This table gathers calculated values of lattice parameter a and minimum direct gap for 9 crystals of space group F-43m that contain chlorine. The calculations used PBE and were run in VASP 6.6.1.

| crystal | a (Å) | minimum direct gap (eV) |
|---|---|---|
| CsKLaAgCl6 | 11.0257 | 3.623 |
| CsClO4 | 8.0834 | 5.280 |
| CsKScAgCl6 | 10.5042 | 3.270 |
| CsRbSnCl6 | 10.5867 | 2.607 |
| CsKAgSbCl6 | 10.7637 | 2.352 |
| CsRbTiCl6 | 10.4086 | 2.238 |
| CsRbZrCl6 | 10.6032 | 3.687 |
| CsRbHfCl6 | 10.5781 | 4.223 |
| CsKTeCl6 | 10.6127 | 2.853 |

We find no clear connection between the lattice parameter a and the minimum direct gap in this set.